## Crystals that contain platinum: volume per atom and density

The table below lists the volume per atom and density of 10 crystals that contain platinum, calculated with MACE-MPA-0 in MACE 0.3.16. The mean atomic mass in the table was taken from the formula, not calculated.

| crystal | structure | mean atomic mass (u) | volume per atom (Å³) | density (g/cm³) |
|---|---|---|---|---|
| AlCo2Pt | Pmmm | 85 | 12.78 | 11.0 |
| NiCu2Pt | R-3m | 95 | 12.90 | 12.3 |
| Ni3PtGe4 | Pm | 83 | 14.58 | 9.4 |
| Pt3Ir | P4/mmm | 194 | 15.32 | 21.1 |
| NiPd2PtGe4 | Pm | 95 | 15.87 | 9.9 |
| ZrPtSi2 | Pmma | 86 | 16.53 | 8.6 |
| LaFePtSi2 | I-4m2 | 89 | 17.37 | 8.5 |
| BaPt5 | P6/mmm | 185 | 19.95 | 15.4 |
| Cs2PtH6 | Fm-3m | 52 | 20.05 | 4.3 |
| MnPtTe2 | P-3m1 | 126 | 22.88 | 9.2 |

Pt3Ir came out with the highest density, 21.1 g/cm³, while Cs2PtH6 had the lowest density, 4.3 g/cm³. As a tendency, a higher mean atomic mass went with a higher density in this table.

Comparing LaFePtSi2 with Ni3PtGe4 gave an exception. LaFePtSi2 had a higher mean atomic mass, 89 u against 83 u, and still a density that was lower, 8.5 g/cm³ against 9.4 g/cm³. More room per atom (17.37 Å³ for LaFePtSi2, 14.58 Å³ for Ni3PtGe4) explained why LaFePtSi2 was less dense than Ni3PtGe4 even with heavier atoms.